Below are minimum direct gap and formation energy of 9 crystals of three elements. They come from rev-vdW-DF2 calculations run in VASP.

| crystal | structure | minimum direct gap (eV) | formation energy (eV/atom) |
|---|---|---|---|
| ZrSiC2 | P6_3mc | 0.9 | −0.0164 |
| InGeTe3 | R-3 | 0.5 | −0.1642 |
| SnPbTe2 | Amm2 | 0.7 | −0.3118 |
| Sn2H2O | C2/m | 0.4 | −0.3394 |
| ZrGeTe4 | Cmc2_1 | 0.3 | −0.5189 |
| WMo2Se6 | P3m1 | 1.3 | −0.6376 |
| W4Se5O3 | Cm | 1.0 | −1.0279 |
| MgSn5O6 | P4mm | 1.5 | −1.6095 |
| BaSnCl4 | R-3m | 3.8 | −1.9399 |

The formation energy ranges from −1.9399 eV/atom for BaSnCl4 to −0.0164 eV/atom for ZrSiC2. On the whole, the minimum direct gap drops as the formation energy rises. ZrSiC2 and ZrGeTe4 go against the tendency. The formation energy is higher for ZrSiC2, at −0.0164 eV/atom against −0.5189 eV/atom. Its minimum direct gap is still larger, at 0.9 eV against 0.3 eV.